## Longitudinal speed of sound and elastic constant C13 of crystals that contain caesium

The following 10 crystals that contain caesium were calculated with PET-OMat-S in UPET 0.3.1, and the table reports their longitudinal speed of sound and elastic constant C13.

```
crystal,longitudinal speed of sound (km/s),C13 (GPa)
CsZr2P2 (I4/mmm),3.316,2.13
CsYV2O6 (P4/mmm),6.854,94.26
Cs5AgSe3 (P-62m),1.871,2.29
CsAlC2O6 (R-3),5.357,34.05
CsCd4P3 (P4/mmm),2.985,10.97
Cs3K3ZnSe4 (P6_3mc),2.626,10.68
Cs2MoBr3Cl3 (R3m),1.952,5.05
Cs2NiBrCl5 (I4mm),2.246,8.56
Cs3As2I9 (P-3m1),1.572,2.71
Cs4Ni3HgF12 (R-3m),3.501,30.00
```

A higher elastic constant C13 usually goes with a higher longitudinal speed of sound in this table. One departure concerns Cs2MoBr3Cl3 and CsZr2P2. The elastic constant C13 is 5.05 GPa for Cs2MoBr3Cl3 and 2.13 GPa for CsZr2P2, while the longitudinal speed of sound is 1.952 km/s and 3.316 km/s respectively, so the longitudinal speed of sound of Cs2MoBr3Cl3 is lower despite the higher elastic constant C13. The longitudinal speeds of sound range from 1.572 km/s for Cs3As2I9 to 6.854 km/s for CsYV2O6.